## Table of mean nearest-neighbour distance and density for crystals of space group P6_3/mmc

This table covers 10 crystals of space group P6_3/mmc. Its columns hold the mean nearest-neighbour distance and density, which we obtain from rigid-ion Morse calculations in LAMMPS. The formula fixes the mean atomic mass, so no calculation enters it.

```
crystal  mean nearest-neighbour distance (Å)  mean atomic mass (u)  density (g/cm³)
SiO2                                  1.6061                 20.03              2.0
GeO2                                  1.7175                 34.88              2.8
SnO2                                  1.9182                 50.24              2.9
MgO                                   2.0244                 20.15              3.0
Mg2ZnO3                               2.0143                 27.00              4.0
SrO                                   2.5114                 51.81              4.1
CuScO2                                1.9179                 35.12              4.6
BaO                                   2.6927                 76.66              4.9
AlCuO2                                1.8586                 30.63              5.2
BaZrO3                                2.2496                 55.31              5.9
```

The mean nearest-neighbour distance is largest for BaO and smallest for SiO2: 2.6927 Å against 1.6061 Å. Where the mean nearest-neighbour distance is larger, the mean atomic mass tends to be higher too. MgO and GeO2 break the tendency. The mean nearest-neighbour distance is larger for MgO (2.0244 Å, against 1.7175 Å), while the mean atomic mass is lower for MgO (20.15 u, against 34.88 u). The trend fails for Mg2ZnO3 and CuScO2 too. Here Mg2ZnO3 carries the larger mean nearest-neighbour distance (2.0143 Å against 1.9179 Å), while the mean atomic mass of Mg2ZnO3, 27.00 u, is lower than the 35.12 u of CuScO2. Each step down the group raises the mean nearest-neighbour distance: SiO2 1.6061 Å, GeO2 1.7175 Å, SnO2 1.9182 Å.